Here 10 crystals of four elements are listed with density, formation energy and mean nearest-neighbour distance. These values were calculated in VASP with PBEsol.

```
crystal,density (g/cm³),formation energy (eV/atom),mean nearest-neighbour distance (Å)
ZrTaNbGa9 (Cm),8.67,-0.381,2.671
LaNdAg2O4 (I-4m2),7.46,-2.155,2.356
Li2Ag4GeSn (P4/mmm),7.97,-0.218,2.751
AgAuPd2Ge2 (P3m1),11.45,-0.152,2.608
Ba3HfNb2O9 (P4/mmm),7.41,-3.178,2.210
Ga3InSb2N6 (P31m),6.30,0.036,2.008
NaYNi4Si2 (P-6m2),5.18,-0.464,2.434
ScGaCu2O4 (P-6m2),5.38,-1.896,1.885
Zn3Cd2HgSe6 (P3m1),5.97,-0.519,2.517
AlIn2PN2 (Cm),5.21,-0.272,2.079
```

Sorting the table by the formation energy does not bring the densities into any clear order.

Whether these crystals can all be made is not shown by such calculations. Some are purely hypothetical.